## Calculated transverse speed of sound and band gap of crystals of four elements

For 6 crystals of four elements, the transverse speed of sound and band gap were calculated with r2SCAN, using the unnamed code, and are given below. The mean atomic mass was taken from the formula and was not calculated.

| crystal | structure | transverse speed of sound (km/s) | band gap (eV) | mean atomic mass (u) |
|---|---|---|---|---|
| AlGaBSb3 | Imm2 | 2.82 | 0.22 | 78.8 |
| AlInBSb3 | Imm2 | 2.50 | 0.00 | 86.3 |
| Zr2GeSnO8 | I-42m | 3.43 | 3.19 | 41.8 |
| TiTaNb2C4 | I-4m2 | 5.06 | 0.00 | 57.8 |
| CaCoNiSi2 | I-4m2 | 3.79 | 0.00 | 42.8 |
| Si2Ge4SnPb | Cm | 2.78 | 0.00 | 84.1 |

Of the crystals in the table, TiTaNb2C4 had the highest transverse speed of sound, at 5.06 km/s, and AlInBSb3 the lowest, at 2.50 km/s. In most cases, a higher transverse speed of sound went with a lower mean atomic mass. TiTaNb2C4 and Zr2GeSnO8 went against this. With a transverse speed of sound of 5.06 km/s, TiTaNb2C4 exceeded Zr2GeSnO8, at 3.43 km/s, yet the mean atomic mass of TiTaNb2C4 was 57.8 u and thus higher than the 41.8 u of Zr2GeSnO8.